## Table: transverse speed of sound, bulk modulus and Young's modulus of crystals that contain copper

The table below lists the transverse speed of sound, bulk modulus and Young's modulus of 9 crystals that contain copper, calculated with MACE-MPA-0+D3(BJ) in MACE.

```
crystal     structure  transverse speed of sound (km/s)  bulk modulus (GPa)  Young's modulus (GPa)
ScInCu2O4        P312                              2.51              130.17                  94.15
TlCu7O4          P2/m                              1.27               72.34                  31.95
GaTlCu2S4         I-4                              2.05               72.43                  62.60
GaInCu2O4        P2/m                              2.70              134.55                 121.59
ScInCu2O4       P-31m                              2.51              131.67                  93.94
NbCuO3             Cc                              2.58              165.28                 110.45
GaCu2BS4          I-4                              3.03               99.15                 105.71
AlGaCu2O4        Pnnm                              3.34              160.42                 166.88
NbCu3Te2S2       Cmm2                              2.18               42.47                  65.54
```

If the crystals are compared in pairs, the one with the higher transverse speed of sound usually also has the higher Young's modulus. GaCu2BS4 and GaInCu2O4 go against this tendency. The transverse speed of sound is higher for GaCu2BS4 (3.03 km/s) than for GaInCu2O4 (2.70 km/s), whereas the Young's modulus of GaCu2BS4, 105.71 GPa, is lower than that of GaInCu2O4, 121.59 GPa. The mean transverse speed of sound is 2.78 km/s among the 4 crystals that contain gallium and 2.21 km/s among the remainder. Whether all of these crystals can be made is not something this type of calculation can answer, and some exist only on paper.